I ran PBEsol calculations in the unnamed plane-wave code for 9 silicon vacancies, and the table gives the resulting maximum shift of a host atom and defect formation energy.

```
crystal   crystal structure                                       defect  max. shift of a host atom (Å)  defect formation energy (eV)
CoNiSi4                C2/m   Si vacancy (site 2 of 4), cell of 35 atoms                           0.05                          2.44
TiPtSi                 Pnma                 Si vacancy, cell of 23 atoms                           0.16                          3.21
Si3GeO8                P2/m   Si vacancy (site 1 of 2), cell of 47 atoms                           0.19                         14.37
Ni3PdSi4                 Pm   Si vacancy (site 2 of 4), cell of 31 atoms                           0.19                          1.84
TiTaSi4                Amm2   Si vacancy (site 1 of 4), cell of 29 atoms                           0.27                         -0.22
HfTiSi4                F222  Si vacancy (14-fold site), cell of 35 atoms                           0.28                          2.62
SiC                    C2/m   Si vacancy (4-fold site), cell of 47 atoms                           0.46                          2.33
Si9Ge                    Cm   Si vacancy (site 9 of 9), cell of 29 atoms                           0.47                          3.42
SiGe                   C2/c                 Si vacancy, cell of 31 atoms                           1.13                          1.39
```

In this set of crystals, the maximum shift of a host atom and the defect formation energy do not appear to be related in any clear way.